# Table of shear modulus, minimum direct gap, bulk modulus and Debye temperature for crystals of space group Pmm2

For this exercise we computed the shear modulus, minimum direct gap, bulk modulus and Debye temperature of 11 crystals of space group Pmm2 with PBEsol, using the unnamed code, and collected the results in the following table.

| crystal | shear modulus (GPa) | minimum direct gap (eV) | bulk modulus (GPa) | elastic Debye temperature (K) |
|---|---|---|---|---|
| SrTi2PbO6 | 71.7 | 2.22 | 122.3 | 472 |
| Al2Ga4AsP5 | 48.8 | 1.45 | 82.9 | 434 |
| MgZn5Te6 | 21.0 | 1.34 | 47.5 | 215 |
| Al5InP6 | 43.1 | 1.28 | 83.3 | 467 |
| Al5InAs6 | 37.1 | 1.18 | 69.3 | 348 |
| RbLaSeO | 11.0 | 1.09 | 28.0 | 171 |
| Mg3Cd3SeS5 | 42.6 | 0.96 | 78.5 | 373 |
| Al3BAsP3 | 51.1 | 0.65 | 94.2 | 525 |
| Si7Ge | 60.4 | 0.54 | 90.8 | 566 |
| AlGaSbP | 37.2 | 0.34 | 66.1 | 338 |
| Si7Sn | 53.6 | 0.28 | 84.3 | 498 |

If you compare the Debye temperature with the minimum direct gap, you will not find a consistent pattern in this table. In Debye temperature, SrTi2PbO6 and Al5InP6 hardly differ (472 K against 467 K). In minimum direct gap, however, they do: 2.22 eV for SrTi2PbO6, 1.28 eV for Al5InP6. The minimum direct gap is largest for SrTi2PbO6, at 2.22 eV, and smallest for Si7Sn, at 0.28 eV.